## Calculated net spin moments per atom of crystals of space group Cmmm

Using GPAW at the LDA level, the net spin moments per atom were obtained for 8 crystals of space group Cmmm. They are listed below. Before these calculations, the structures were relaxed with PBE. The mean atomic mass needs no calculation beyond the formula itself.

| crystal | mean atomic mass (u) | net moment per atom (μB) |
|---|---|---|
| Co3Pd | 71 | 1.38 |
| Co3Rh | 70 | 1.37 |
| Co3Ir | 92 | 1.21 |
| Al2CoCuRu2 | 63 | 0.22 |
| HfV2MoSe8 | 84 | 0.14 |
| HfTiTa2O8 | 60 | 0.08 |
| FeSbS4 | 51 | 0.00 |
| RuPbO4 | 62 | 0.00 |

The 4 crystals that contain cobalt have a mean net spin moment per atom of 1.04 μB. The others average 0.06 μB. Where the mean atomic mass is higher, the net spin moment per atom is mostly larger too. Compare Co3Ir with Co3Pd: the mean atomic mass is 92 u and 71 u respectively, so Co3Ir has the higher mean atomic mass, yet its net spin moment per atom is smaller (1.21 μB against 1.38 μB).